For 15 crystals of 5 elements, the density and formation energy below were computed with PBEsol using GPAW. These calculations do not show whether all of these crystals can be made. Some exist only on paper.

| crystal | structure | density (g/cm³) | formation energy (eV/atom) |
|---|---|---|---|
| NbW2MoSi6Ge2 | Pm | 8.60 | -0.4183 |
| Ti2TaNbAl8Ni4 | Fmm2 | 5.98 | -0.3101 |
| CdCu2SnTeSe3 | Amm2 | 5.92 | -0.2847 |
| BaNaCeSbO6 | F-43m | 5.83 | -2.4503 |
| BaNaCeAsO6 | F-43m | 5.79 | -2.3605 |
| ZnHgSiSe2S2 | C2 | 5.37 | -0.4863 |
| ZnCu2SnSe2S2 | P1 | 5.26 | -0.4312 |
| Sc2GeTe2SeS | Imm2 | 5.05 | -1.0105 |
| Al2Ga3InSb3As3 | P1 | 5.03 | -0.1916 |
| ZnHgSi2B4C2 | Pm | 5.01 | 0.4297 |
| Al2GaInSb3As | Pm | 4.95 | -0.1352 |
| BaSr2TiMoO8 | R3m | 4.83 | -2.8058 |
| CsRbSiI5Br | Imm2 | 4.59 | -1.0915 |
| Al2B2Sb2AsP | R3m | 4.43 | 0.0029 |
| Rb2KAsCl5F | I4mm | 2.77 | -1.6799 |

In this table, formation energy and density show no clear relation. Of all entries, ZnHgSi2B4C2 has the highest formation energy, at 0.4297 eV/atom, while BaSr2TiMoO8 has the lowest, at -2.8058 eV/atom.